### Crystals that contain oxygen: volume per atom, density, Poisson's ratio and minimum optical phonon frequency

We report here the volume per atom, density, Poisson's ratio and minimum optical phonon frequency of 9 crystals that contain oxygen, each calculated with SevenNet-l3i5+D3(BJ) in SevenNet 0.13.0.

| crystal | volume per atom (Å³) | density (g/cm³) | Poisson's ratio | min. optical phonon at Γ (cm⁻¹) |
|---|---|---|---|---|
| Li8GeO6 (R-3) | 7.955 | 3.1 | 0.231 | 215 |
| Ga2SiO5 (Pnnm) | 11.864 | 4.3 | 0.284 | 80 |
| NaTi2BiO6 (P4mm) | 12.386 | 5.7 | 0.295 | 74 |
| ZrHf3O8 (C222) | 14.155 | 7.4 | 0.395 | 98 |
| Na2GeO2 (P2_12_12_1) | 14.583 | 3.4 | 0.219 | 59 |
| Sc4GeO8 (C2/m) | 12.050 | 4.0 | 0.320 | 95 |
| ScAlCu2O4 (P2/m) | 11.312 | 4.8 | 0.346 | 52 |
| YScTa2O8 (P2) | 12.310 | 7.0 | 0.325 | 96 |
| NaYSn2O6 (P4/mmm) | 13.006 | 5.7 | 0.290 | −118 |

The Poisson's ratio ranges from 0.219 for Na2GeO2 to 0.395 for ZrHf3O8. There is a clear tendency for the density to be higher in crystals whose Poisson's ratio is higher. One departure from this trend involves Sc4GeO8 and NaYSn2O6: although the Poisson's ratio of Sc4GeO8 is higher (0.320 versus 0.290), its density, 4.0 g/cm³, is lower than that of NaYSn2O6, 5.7 g/cm³. The 3 crystals that contain germanium have a mean Poisson's ratio of 0.257, compared with 0.323 for the rest.

In the phonon frequencies listed in the table, negative values denote imaginary frequencies, which indicate that the structure is not stable in this form.